# Band gaps for crystals of space group C2

The data cover 6 crystals of space group C2. Their band gaps were computed in the unnamed code at the HSE03 level. Before these calculations, all structures were relaxed with PBE. Unlike the other columns, the mean atomic mass is fixed by the formula.

| crystal | band gap (eV) | mean atomic mass (u) |
|---|---|---|
| Sc4AlGaN6 | 1.7 | 30.0 |
| YSc4AlN6 | 1.1 | 31.6 |
| Sc4AlInN6 | 2.0 | 33.8 |
| YScTa2O8 | 5.2 | 52.0 |
| YTiTa2O8 | 2.4 | 52.2 |
| LuYTa2O8 | 5.4 | 62.8 |

The largest value of the band gap is 5.4 eV, for LuYTa2O8. The smallest is 1.1 eV, for YSc4AlN6. A larger band gap tends to go with a higher mean atomic mass. The rule does not hold for every pair.

Sc4AlGaN6 and YSc4AlN6 form an exception. The band gap of Sc4AlGaN6 is 1.7 eV, against 1.1 eV for YSc4AlN6. The mean atomic mass of Sc4AlGaN6 is 30.0 u, which is lower than the 31.6 u of YSc4AlN6. The 3 crystals that contain tantalum have a mean band gap of 4.3 eV. The other crystals have a mean of 1.6 eV.

Some crystals in this list exist only on paper. The calculations do not show whether they can be made.